Minimum direct gap and electronic permittivity for crystals that contain nitrogen

For 7 crystals that contain nitrogen we ran r2SCAN+D3(BJ) calculations in the unnamed plane-wave code. The table shows the resulting minimum direct gap and electronic permittivity. Structure relaxation was done beforehand, using PBEsol. Unlike the other columns, the mean atomic mass is taken from the formula and not from the calculations.

| crystal | structure | minimum direct gap (eV) | electronic relative permittivity | mean atomic mass (u) |
|---|---|---|---|---|
| Hf3N4 | Fd-3m | 1.4 | 8.0 | 84.5 |
| Sc3Al2InN6 | Cm | 1.6 | 7.5 | 32.3 |
| Sc3InN4 | R-3m | 2.1 | 8.7 | 38.2 |
| Ge3N4 | I-43d | 2.4 | 5.3 | 39.1 |
| Ge3N4 | P6_3/m | 2.6 | 4.8 | 39.1 |
| Ge3N4 | Fd-3m | 2.7 | 6.4 | 39.1 |
| Si3N4 | Fd-3m | 4.0 | 4.9 | 20.0 |

The highest electronic permittivity in the table belongs to Sc3InN4 (8.7). The lowest electronic permittivity belongs to Ge3N4 (P6_3/m) (4.8). On the whole, a higher electronic permittivity goes with a smaller minimum direct gap in this table. Expect some exceptions. An example that breaks the pattern: Sc3InN4 (electronic permittivity 8.7, minimum direct gap 2.1 eV) and Hf3N4 (electronic permittivity 8.0, minimum direct gap 1.4 eV). Although the electronic permittivity of Sc3InN4 is higher, its minimum direct gap is larger. The mean electronic permittivity is 5.5 for the 3 crystals that contain germanium and 7.3 for all others.